## Crystals of space group I4_1/amd, effective hole mass, band gap and effective electron mass from calculation

The table lists the effective hole mass, band gap and effective electron mass of 12 crystals of space group I4_1/amd, calculated with r2SCAN in GPAW 26.7.0. The mean atomic mass column is obtained from composition alone, not from the calculations.

```json
[
  {"crystal": "CaCrO4", "hole mass (mₑ)": 4.741, "mean atomic mass (u)": 26, "band gap (eV)": 2.48, "electron mass (mₑ)": 1.41},
  {"crystal": "TiO2", "hole mass (mₑ)": 1.474, "mean atomic mass (u)": 27, "band gap (eV)": 2.54, "electron mass (mₑ)": 0.63},
  {"crystal": "CaCu2O2", "hole mass (mₑ)": 0.611, "mean atomic mass (u)": 40, "band gap (eV)": 1.70, "electron mass (mₑ)": 0.25},
  {"crystal": "HfSiS4", "hole mass (mₑ)": 0.974, "mean atomic mass (u)": 56, "band gap (eV)": 2.01, "electron mass (mₑ)": 0.36},
  {"crystal": "CaHfN2", "hole mass (mₑ)": 0.598, "mean atomic mass (u)": 62, "band gap (eV)": 0.55, "electron mass (mₑ)": 0.19},
  {"crystal": "NaBiO2", "hole mass (mₑ)": 0.233, "mean atomic mass (u)": 66, "band gap (eV)": 1.15, "electron mass (mₑ)": 0.27},
  {"crystal": "LuTaO4", "hole mass (mₑ)": 1.589, "mean atomic mass (u)": 70, "band gap (eV)": 4.89, "electron mass (mₑ)": 0.57},
  {"crystal": "NaBiS2", "hole mass (mₑ)": 0.139, "mean atomic mass (u)": 74, "band gap (eV)": 1.00, "electron mass (mₑ)": 0.16},
  {"crystal": "YVSe4", "hole mass (mₑ)": 0.913, "mean atomic mass (u)": 76, "band gap (eV)": 0.51, "electron mass (mₑ)": 0.56},
  {"crystal": "HfSiSe4", "hole mass (mₑ)": 0.861, "mean atomic mass (u)": 87, "band gap (eV)": 1.07, "electron mass (mₑ)": 0.22},
  {"crystal": "LuVSe4", "hole mass (mₑ)": 0.900, "mean atomic mass (u)": 90, "band gap (eV)": 0.49, "electron mass (mₑ)": 0.54},
  {"crystal": "BaAu2O2", "hole mass (mₑ)": 0.473, "mean atomic mass (u)": 113, "band gap (eV)": 2.01, "electron mass (mₑ)": 0.35}
]
```

Among the listed crystals, effective hole mass is largest for CaCrO4 (4.741 mₑ) and smallest for NaBiS2 (0.139 mₑ). In most cases the effective electron mass is larger where the effective hole mass is larger.

HfSiSe4 deviates from this trend: its effective hole mass (0.861 mₑ) exceeds that of BaAu2O2 (0.473 mₑ), yet its effective electron mass (0.22 mₑ) is smaller than that of BaAu2O2 (0.35 mₑ). Averaged over the 3 crystals that contain calcium, the effective hole mass is 1.983 mₑ. The other crystals average 0.840 mₑ.